In this example we look at 9 films with (001) faces. For each of them the table gives the electron affinity, minimum direct gap and ionisation energy, all calculated with HSE06@PBE using GPAW. The geometry of each crystal was taken from a previous relaxation, which used LDA as its method.

| crystal | crystal structure | film | electron affinity (eV) | minimum direct gap (eV) | ionisation energy (eV) |
|---|---|---|---|---|---|
| SiO2(001) | P4_32_12 | 12.0 Å | 3.53 | 5.802 | 9.28 |
| NaF(001) | rock salt | 6.8 Å | 0.84 | 7.798 | 8.63 |
| TaNO(001) | P2_1/c | 5.1 Å | 4.36 | 3.259 | 7.62 |
| MgSiO3(001) | Pnma | 4.8 Å | 2.19 | 5.313 | 7.36 |
| AlGaInN3(001) | P2_1 | 4.9 Å | 4.11 | 2.484 | 6.60 |
| MgO(001) | – | 8 Å, Mg at the surface | 1.28 | 5.194 | 6.48 |
| HfO2(001) | rutile | 8.0 Å | 1.61 | 4.811 | 6.39 |
| Ba2SnO4(001) | I4/mmm | 19.8 Å | 0.90 | 4.185 | 5.01 |
| PbS(001) | rock salt | 14.6 Å | 3.33 | 1.020 | 4.36 |

- There is a clear trend between the ionisation energy and the minimum direct gap. On the whole, the crystals with a higher ionisation energy also show a larger minimum direct gap.
- The comparison of TaNO(001) with MgO(001) goes against the trend. Although TaNO(001) has the higher ionisation energy of the two, 7.62 eV rather than 6.48 eV, its minimum direct gap is smaller: 3.259 eV against 5.194 eV.
- If we sort the table by minimum direct gap, NaF(001) comes out on top with 7.798 eV, and PbS(001) sits at the bottom with 1.020 eV.